Results for point defects in crystals that contain oxygen: defect formation energy, outward shift of the neighbours and maximum shift of a host atom

The defect formation energy, outward shift of the neighbours and maximum shift of a host atom of 17 point defects in crystals that contain oxygen were computed in SevenNet at the SevenNet-l3i5+D3(BJ) level and are listed here.

```
crystal     crystal structure                                               defect  defect formation energy (eV)  mean outward shift of neighbours (Å)  max. shift of a host atom (Å)
SiGeO4                P-42_1m  O vacancy (next to 1 Ge and 2 Si), cell of 23 atoms                           5.0                                -0.008                            0.4
MgGaInO4                  R3m                         Mg vacancy, cell of 27 atoms                           8.8                                 0.116                            0.1
MgTi2P2O10             P2_1/c                          P vacancy, cell of 29 atoms                          12.6                                -0.006                            1.1
HfO2                 I4_1/amd                          O vacancy, cell of 29 atoms                           6.9                                -0.018                            0.1
LaSc2GaO6                  R3           Sc vacancy (site 1 of 2), cell of 39 atoms                          11.5                                 0.091                            0.5
CeSO                     P3m1           Ce vacancy (4-fold site), cell of 35 atoms                           8.1                                 0.237                            2.2
Y2O3                     Ia-3            Y vacancy (site 1 of 2), cell of 39 atoms                          14.1                                 0.244                            0.3
AlInCu2O4               P-3m1  O vacancy (next to 3 Al and 1 Cu), cell of 31 atoms                           5.5                                 0.035                            0.2
AlGaO3                    R-3                  Al-on-Ga antisite, cell of 40 atoms                          -2.9                                -0.056                            0.1
Al2CdSnO6               P-3m1           O vacancy (next to 3 Al), cell of 29 atoms                           6.0                                 0.177                            0.5
HfSiO4               I4_1/amd                         Hf vacancy, cell of 35 atoms                          18.0                                 0.128                            0.2
Mg2H2O3                 P-3m1                          H vacancy, cell of 27 atoms                           2.8                                -0.065                            0.4
Li8TiO6                P6_3cm  O vacancy (next to 6 Li and 1 Ti), cell of 29 atoms                           7.0                                 0.165                            0.2
YNbGe2O8                  I-4           Ge vacancy (site 1 of 2), cell of 23 atoms                          10.2                                 0.101                            0.2
Zr2SiGeO8                 I-4           O vacancy (next to 1 Ge), cell of 23 atoms                           3.9                                -0.386                            0.4
SrTiO3                 I4/mcm                  Ti-on-Sr antisite, cell of 40 atoms                           3.9                                -0.092                            0.6
ZrSiO4                   Imm2            O vacancy (site 2 of 4), cell of 35 atoms                           5.3                                -0.328                            0.3
```

In most pairs, the crystal with the higher defect formation energy also has the larger outward shift of the neighbours. The tendency fails for the P vacancy in MgTi2P2O10 and the O vacancy in Al2CdSnO6. Although the P vacancy in MgTi2P2O10 has the higher defect formation energy, 12.6 eV against 6.0 eV, its outward shift of the neighbours of -0.006 Å is smaller than the 0.177 Å of the O vacancy in Al2CdSnO6.

The Sc vacancy in LaSc2GaO6 and the O vacancy in Li8TiO6 form a further exception. The defect formation energy of the Sc vacancy in LaSc2GaO6, 11.5 eV, is higher than the 7.0 eV of the O vacancy in Li8TiO6, but its outward shift of the neighbours, 0.091 Å, is smaller than the 0.165 Å of the O vacancy in Li8TiO6. Averaged over the 4 crystals that contain silicon, the outward shift of the neighbours is -0.148 Å, against 0.071 Å for the rest. The largest outward shift of the neighbours in the table belongs to the Y vacancy in Y2O3, at 0.244 Å, and the smallest to the O vacancy in Zr2SiGeO8, at -0.386 Å. The defects are neutral. Their energies refer to atoms exchanged with the pure elements.